What follows is a table of 12 single layers. The ionisation energy and effective electron mass given for each were calculated in VASP with r2SCAN.

| crystal | ionisation energy (eV) | electron mass (mₑ) |
|---|---|---|
| ZnPbCl6 | 8.35 | 1.8 |
| HgCl2 | 8.01 | 0.7 |
| HgBr2 | 7.32 | 0.6 |
| AlN | 5.56 | 0.5 |
| MgAl2H8 | 8.18 | 0.4 |
| InSiS3 | 6.59 | 0.3 |
| GeP | 5.91 | 0.3 |
| BiSBr | 7.10 | 0.2 |
| PbBi2Se4 | 6.21 | 0.1 |
| Pb3Bi5SbTe12 | 5.56 | 0.1 |
| Bi3SbTe6 | 5.45 | 0.1 |
| GeBi2Te4 | 5.37 | 0.1 |

The ionisation energy spans a range from 5.37 eV for GeBi2Te4 up to 8.35 eV for ZnPbCl6. Crystals with a higher ionisation energy tend to have a larger effective electron mass as well, though the rule is not without exceptions. Exceptions exist, and BiSBr and AlN provide one. Although BiSBr has the higher ionisation energy of the two, 7.10 eV against 5.56 eV, its effective electron mass of 0.2 mₑ is smaller than that of AlN, 0.5 mₑ. The comparison of MgAl2H8 with HgBr2 likewise runs against the trend. The ionisation energy of MgAl2H8 is higher (8.18 eV versus 7.32 eV), but its effective electron mass of 0.4 mₑ is smaller than the 0.6 mₑ of HgBr2. Among the 3 crystals that contain tellurium, the mean ionisation energy is 5.46 eV. The remaining crystals have a mean of 7.03 eV.